# Crystals of three elements and their calculated band gap and effective electron mass

The entries in the table are the band gap and effective electron mass of 10 crystals of three elements, computed with r2SCAN+rVV10 in VASP. These calculations start from structures relaxed with PBEsol, not with the method used for the properties themselves.

| crystal | structure | band gap (eV) | electron mass (mₑ) |
|---|---|---|---|
| CaPbF4 | R-3m | 4.919 | 0.6 |
| Li8Se3S | Pm-3m | 3.390 | 0.4 |
| PbZrO3 | P4mm | 2.535 | 0.3 |
| TiSi2N4 | R3m | 1.991 | 0.8 |
| LiTlI2 | P4/mmm | 1.852 | 0.5 |
| Al2AsP | R3m | 1.602 | 0.3 |
| ScInS3 | P6_3/mmc | 1.234 | 1.0 |
| ScAlN2 | R-3m | 1.179 | 0.4 |
| ScBN2 | Pmn2_1 | 1.123 | 0.7 |
| InTlTe2 | I4/mcm | 0.481 | 0.2 |

No clear trend links the effective electron mass to the band gap among the entries listed. The 3 crystals that contain scandium have a mean effective electron mass of 0.7 mₑ, compared with 0.4 mₑ for the rest. Of the crystals listed, ScInS3 has the largest effective electron mass, 1.0 mₑ, and InTlTe2 the smallest, 0.2 mₑ.